Table of volume per atom and elastic constant C44 for crystals that contain platinum

Each row is one of 10 crystals that contain platinum. The columns hold the volume per atom and elastic constant C44. We calculated them in SIESTA 5.4.2 with optB88-vdW.

| crystal | volume per atom (Å³) | C44 (GPa) |
|---|---|---|
| TiPt3 (Cu3Au type) | 15.4 | 135.5 |
| MnPt3 (Cu3Au type) | 15.2 | 110.6 |
| CoPt3 (Cu3Au type) | 14.7 | 101.6 |
| NaPt2 (cubic Laves) | 18.1 | 86.0 |
| Pt3Sn (Cu3Au type) | 17.0 | 70.2 |
| Pt3Pb (Cu3Au type) | 17.9 | 61.2 |
| TiPt (CsCl type) | 16.0 | 52.3 |
| PtS2 (CdI2 type) | 19.1 | 24.8 |
| PdPtS2 (R3m) | 18.1 | 23.4 |
| PtSe2 (CdI2 type) | 22.2 | 19.1 |

PtSe2 has the largest volume per atom in the table, at 22.2 Å³. CoPt3 has the smallest volume per atom, at 14.7 Å³. Crystals with a higher elastic constant C44 tend to have a smaller volume per atom. The tendency does not always hold. For NaPt2 the elastic constant C44 is 86.0 GPa, for TiPt it is 52.3 GPa. The volume per atom of NaPt2 is 18.1 Å³, which is larger than the 16.0 Å³ of TiPt. TiPt3 and CoPt3 are another exception. TiPt3 has the higher elastic constant C44 (135.5 GPa against 101.6 GPa). Yet its volume per atom is larger: 15.4 Å³ against 14.7 Å³.